The outward shift of the neighbours, maximum shift of a host atom and gap between filled and empty levels given here for 11 selenium vacancies are computed values. They come from PBE calculations carried out with VASP.

```
crystal     crystal structure                                                                defect  mean outward shift of neighbours (Å)  max. shift of a host atom (Å)  gap between filled and empty levels (eV)
ZnCd2HgSe4               P3m1                  Se vacancy (next to 1 Cd and 3 Hg), cell of 31 atoms                                -0.099                           1.13                                      0.83
ZnCd3Se4                 P3m1                            Se vacancy (site 2 of 4), cell of 31 atoms                                -0.020                           0.94                                      0.82
ZnCdSeS                  P3m1                           Se vacancy (next to 4 Zn), cell of 35 atoms                                -0.043                           0.91                                      0.90
GaTlSeS                     –                                   Se vacancy, sheet, cell of 35 atoms                                -0.240                           0.91                                      0.81
Cd4TeSe2S                P3m1                            Se vacancy (site 2 of 2), cell of 31 atoms                                -0.208                           0.91                                      0.53
Cd2TeSe                  P3m1                            Se vacancy (site 3 of 3), cell of 35 atoms                                 0.022                           0.86                                      0.37
SnPbTeSe2                   –                    Se vacancy (next to 3 Sn), sheet, cell of 34 atoms                                 0.211                           0.65                                      0.02
Zn2SeS                   P3m1  Se vacancy, −3% biaxial strain in the (0001) plane, cell of 35 atoms                                -0.262                           0.60                                      1.74
MgGeSeS                   R3m                                          Se vacancy, cell of 27 atoms                                -0.089                           0.45                                      0.87
SnSe2                       –                                   Se vacancy, sheet, cell of 35 atoms                                 0.329                           0.33                                      0.00
BiSbTe2Se                   –                                   Se vacancy, sheet, cell of 34 atoms                                -0.070                           0.17                                      0.53
```

Crystals with a larger gap between filled and empty levels tend to have a smaller outward shift of the neighbours. The trend is not strict. Compare the Se vacancy in ZnCdSeS with the Se vacancy in GaTlSeS. The gap between filled and empty levels is 0.90 eV for the Se vacancy in ZnCdSeS and 0.81 eV for the Se vacancy in GaTlSeS. The outward shift of the neighbours, however, is -0.043 Å for the Se vacancy in ZnCdSeS and -0.240 Å for the Se vacancy in GaTlSeS, so that of the Se vacancy in ZnCdSeS is larger. Of the crystals listed, 4 contain zinc. These have a mean gap between filled and empty levels of 1.07 eV, compared with 0.45 eV for the remainder. Of all crystals listed, the Se vacancy in Zn2SeS has the largest gap between filled and empty levels (1.74 eV). The Se vacancy in SnSe2 has the smallest gap between filled and empty levels (0.00 eV).